Mean nearest-neighbour distance, surface energy and work function of films that contain lanthanum

The table lists mean nearest-neighbour distance, surface energy and work function for 12 films that contain lanthanum, all computed with PBE in the unnamed plane-wave code.

| crystal | crystal structure | film | mean nearest-neighbour distance (Å) | surface energy (J/m²) | work function (eV) |
|---|---|---|---|---|---|
| LaB5C(110) | P4mm | 8.8 Å | 1.82 | 1.986 | 4.7 |
| LaSb2(110) | Cmce | 4.5 Å | 3.02 | 0.397 | 4.2 |
| LaIrGe3(100) | I4mm | 6.7 Å | 2.60 | 0.960 | 4.0 |
| LaCuO2(10-10) | R-3m | 7.8 Å | 1.91 | 1.479 | 3.7 |
| LaGa2Ni(100) | Cmmm | 8.5 Å | 2.59 | 1.143 | 3.7 |
| La2AlGa3Ni2(100) | Cmmm | 6.4 Å | 2.60 | 1.188 | 3.6 |
| LaAs(110) | rock salt | 19.7 Å | 3.04 | 1.092 | 3.4 |
| LaNiSi(100) | I4_1md | 10.5 Å | 2.56 | 1.273 | 3.4 |
| La3ScGe3(11-20) | P-6m2 | 4.7 Å | 2.85 | 0.887 | 2.9 |
| La4BiSb(100) | I4mm | 7.0 Å | 3.32 | 0.774 | 2.8 |
| LaY(11-20) | R3m | 3.7 Å | 3.43 | 0.985 | 2.7 |
| LaI(11-20) | NiAs type | 6.0 Å | 3.28 | 0.559 | 2.5 |

LaY(11-20) tops the table in mean nearest-neighbour distance with 3.43 Å, while LaB5C(110) sits at the bottom with 1.82 Å. A higher surface energy usually goes with a smaller mean nearest-neighbour distance. An exception: LaY(11-20) has a higher surface energy than LaSb2(110) (0.985 J/m², 0.397 J/m²), and still its mean nearest-neighbour distance is larger (3.43 Å, 3.02 Å).